### Calculated minimum direct gap and volume per atom of crystals of three elements

The table gives the minimum direct gap and volume per atom calculated for 11 crystals of three elements. The calculations were performed with VASP at the r2SCAN level.

```
crystal,structure,minimum direct gap (eV),volume per atom (Å³)
HfSnO4,Pnc2,3.76,12.02
Zr3HfO8,P-43m,4.68,11.11
CuInS2,I-42d,0.39,21.20
K2PdC2,P-3m1,1.56,23.85
Zn6Te5S,P-4m2,1.65,26.89
AlIn3N4,Pm-3m,2.04,11.76
Ba6GeO8,Fm-3m,1.13,20.17
Al2Hg3S6,R3,1.50,24.55
K2SnF6,P-3m1,6.32,15.18
MgZnO2,P4mm,3.68,9.53
BaHfN2,R3m,2.59,19.81
```

- A tendency for the volume per atom to be smaller in crystals whose minimum direct gap is larger can be seen in the table.
- This tendency does not hold for Zn6Te5S and CuInS2. Although Zn6Te5S has the larger minimum direct gap of the two (1.65 eV against 0.39 eV), its volume per atom, 26.89 Å³, is larger than that of CuInS2, 21.20 Å³.
- An additional counterexample is provided by K2SnF6 relative to MgZnO2. The larger minimum direct gap is found for K2SnF6 (6.32 eV, as opposed to 3.68 eV), while the volume per atom of K2SnF6, at 15.18 Å³, is larger than that of MgZnO2 at 9.53 Å³.